# Longitudinal speed of sound and entropy at 298 K of selected crystals of two elements

Using PET-OMAD-S within UPET, we calculated the longitudinal speed of sound and entropy at 298 K of 9 crystals of two elements. The results are collected in the table.

| crystal | structure | longitudinal speed of sound (km/s) | entropy at 298 K (J/(K·mol of atoms)) |
|---|---|---|---|
| TiBe | CsCl type | 7.667 | 18 |
| Si3Sn | P-4m2 | 5.708 | 27 |
| SiGe | P-3m1 | 5.928 | 27 |
| NbNi3 | I4/mmm | 6.047 | 29 |
| TiAs | NiAs type | 5.643 | 29 |
| NbRh | P4/mmm | 5.480 | 35 |
| YMg | CsCl type | 4.423 | 37 |
| ZnPt | P4/mmm | 4.221 | 38 |
| Ta3V | Fm-3m | 3.686 | 40 |

The entropy at 298 K ranges from 18 J/(K·mol of atoms) for TiBe to 40 J/(K·mol of atoms) for Ta3V. The data indicate an inverse tendency: where the entropy at 298 K is higher, the longitudinal speed of sound is mostly lower. A counterexample is given by NbNi3 and Si3Sn. With an entropy at 298 K of 29 J/(K·mol of atoms), NbNi3 exceeds Si3Sn (27 J/(K·mol of atoms)) in this respect, but its longitudinal speed of sound, 6.047 km/s, is higher than the 5.708 km/s found for Si3Sn.